Notes on band gap and effective hole mass in crystals that contain gallium

Table of band gap and effective hole mass, calculated with PBEsol+D3 in SIESTA, covering 6 crystals that contain gallium. Geometries: taken from a prior relaxation with r2SCAN. Mean atomic masses were taken from the formulae and are not outputs of the runs.

| crystal | structure | mean atomic mass (u) | band gap (eV) | hole mass (mₑ) |
|---|---|---|---|---|
| AlGaAg2Te4 | I-4 | 102.9 | 0.8 | 0.18 |
| AlGa3As3P | Cm | 61.5 | 1.0 | 0.15 |
| Ga2AsP | Pmn2_1 | 61.3 | 1.1 | 0.16 |
| Al2GaSbAsP | P1 | 58.6 | 1.1 | 0.21 |
| AlGaAg2S4 | I-4 | 55.1 | 1.6 | 0.59 |
| Al2Ga3InN6 | R3 | 38.5 | 2.1 | 0.53 |

There is a general tendency here for a higher mean atomic mass to go with a smaller band gap. Range of band gap: from 0.8 eV for AlGaAg2Te4 up to 2.1 eV for Al2Ga3InN6. Taking only the 3 crystals that contain phosphorus gives a mean band gap of 1.1 eV. All other entries give 1.5 eV.